## Computed substitution energy, change in volume per atom, distance to the site's neighbours and density of states near the Fermi level of point defects in crystals that contain molybdenum

We look at 8 point defects in crystals that contain molybdenum in this table. The substitution energy, change in volume per atom, distance to the site's neighbours and density of states near the Fermi level were calculated with HSE06, using the unnamed plane-wave code.

| crystal | crystal structure | defect | substitution energy (eV) | change in volume (%) | mean distance to neighbours (Å) | DOS within 0.4 eV of the Fermi level (states/eV per atom) |
|---|---|---|---|---|---|---|
| MoP | WC type | Fe-doped, cell of 36 atoms | 1.549 | -0.2 | 2.42 | 0.30 |
| PtMo3 | Pm-3n | Pd-doped, cell of 32 atoms | 0.795 | -0.1 | 2.76 | 0.78 |
| MoN | P6_3/mmc | Rh-doped, cell of 32 atoms | 2.163 | 0.5 | 2.30 | 0.30 |
| Mo5Si3 | I4/mcm | Ga-doped, cell of 32 atoms | 0.757 | 0.6 | 2.59 | 0.45 |
| Ir3Mo | P6_3/mmc | Ag-doped, cell of 24 atoms | 2.487 | 0.8 | 2.76 | 0.49 |
| Ga2Mo2C | P6_3/mmc | Sn-doped, cell of 40 atoms | 0.309 | 0.8 | 2.93 | 0.29 |
| Al5Mo | R-3c | Hg-doped, cell of 48 atoms | 1.126 | 1.0 | 2.85 | 0.18 |
| MoP2 | Cmc2_1 | Sb-doped, cell of 36 atoms | 1.670 | 1.9 | 2.39 | 0.12 |

The change in volume per atom and the density of states near the Fermi level mostly move in opposite directions here. Where the change in volume per atom is larger, the density of states near the Fermi level is usually lower. The tendency does not always hold. For Ag-doped Ir3Mo the change in volume per atom is 0.8 %, for Fe-doped MoP it is -0.2 %. The density of states near the Fermi level of Ag-doped Ir3Mo is 0.49 states/eV per atom, which is higher than the 0.30 states/eV per atom of Fe-doped MoP. The density of states near the Fermi level spans a range from 0.12 states/eV per atom for Sb-doped MoP2 to 0.78 states/eV per atom for Pd-doped PtMo3. The defects are neutral. Their energies are for atoms exchanged with the pure elements.